## Properties of crystals of 5 elements: band gap and effective electron mass

The following entries cover 6 crystals of 5 elements. Their band gap and effective electron mass are calculated values, obtained with r2SCAN+rVV10 in VASP. The crystal structures had previously been relaxed with PBEsol. The mean atomic mass is not a calculated result but follows directly from the formula.

| crystal | structure | mean atomic mass (u) | band gap (eV) | electron mass (mₑ) |
|---|---|---|---|---|
| CsKY2Cd2N4 | I-42m | 63 | 0.46 | 0.3 |
| LiMg2Ag3C4O12 | P1 | 28 | 2.25 | 0.7 |
| SrCaLi4Nb4O14 | Amm2 | 31 | 2.42 | 0.6 |
| LiMgAgC2O6 | R3 | 24 | 2.89 | 0.9 |
| Lu2TaNbSi4O16 | P-4m2 | 41 | 3.27 | 2.0 |
| Li3Mg2AgC4O12 | P1 | 19 | 3.48 | 1.3 |

In this table the largest effective electron mass belongs to Lu2TaNbSi4O16 (2.0 mₑ) and the smallest to CsKY2Cd2N4 (0.3 mₑ). Crystals with a larger band gap tend to have a larger effective electron mass as well, although the relation is not strict. The tendency does not hold for SrCaLi4Nb4O14 and LiMg2Ag3C4O12. With a band gap of 2.42 eV, SrCaLi4Nb4O14 exceeds LiMg2Ag3C4O12 (2.25 eV), while its effective electron mass of 0.6 mₑ is smaller than the 0.7 mₑ of LiMg2Ag3C4O12.

These calculations say nothing about whether each crystal can be prepared, and some of them exist only on paper.